For 9 crystals of two elements, the volume per atom and Fermi velocity were calculated with r2SCAN+D3(BJ) using VASP. The results are given in the table.

```
crystal    structure  volume per atom (Å³)  mean Fermi velocity (×10⁵ m/s)
AsTe        P6_3/mmc                 30.92                           6.021
AuF           I4/mmm                 15.52                           1.921
YbSi            Cmcm                 22.43                           3.836
GeSe2           R-3m                 23.30                           3.138
LiC          WC type                  7.77                           9.629
HgF      zinc blende                 21.40                           6.264
TeSe3         P4/mmm                 24.40                          12.842
HgO        rock salt                 14.33                           3.185
CdSe       rock salt                 22.62                           3.111
```

The volume per atom ranges from 7.77 Å³ for LiC to 30.92 Å³ for AsTe. Within this table, the volume per atom cannot be inferred from the Fermi velocity. The two show no clear trend.